Exercise: mean nearest-neighbour distance and surface energy of films with (11-20) faces

The table lists 9 films with (11-20) faces together with their mean nearest-neighbour distance and surface energy. All values were calculated with PET-MAD-S 1.6 in UPET 0.3.1.

```
crystal          crystal structure    film  mean nearest-neighbour distance (Å)  surface energy (J/m²)
SiC(11-20)                    P3m1   9.3 Å                                1.733                  2.879
MgB2(11-20)                 P6/mmm   6.2 Å                                1.888                  2.477
SrHfN2(11-20)                 R-3m   4.9 Å                                2.263                  2.017
NbGaC2(11-20)                P-3m1   7.0 Å                                2.005                  1.905
Ag3Pd(11-20)                 P-6m2   4.2 Å                                2.760                  1.260
InAuPdSn(11-20)               P3m1   8.4 Å                                2.696                  0.912
AlInAsP(11-20)                P3m1  10.3 Å                                2.433                  0.634
MgZnTe2(11-20)                P3m1   4.4 Å                                2.616                  0.280
HgCdTe2(11-20)                 R3m   4.7 Å                                2.761                  0.199
```

The largest mean nearest-neighbour distance in the table belongs to HgCdTe2(11-20), at 2.761 Å. The smallest belongs to SiC(11-20), at 1.733 Å. A tendency appears when we sort by the surface energy. As the surface energy becomes higher, the mean nearest-neighbour distance mostly becomes smaller. An exception to the trend: Ag3Pd(11-20) has a higher surface energy than AlInAsP(11-20) (1.260 J/m² against 0.634 J/m²), but a larger mean nearest-neighbour distance (2.760 Å against 2.433 Å).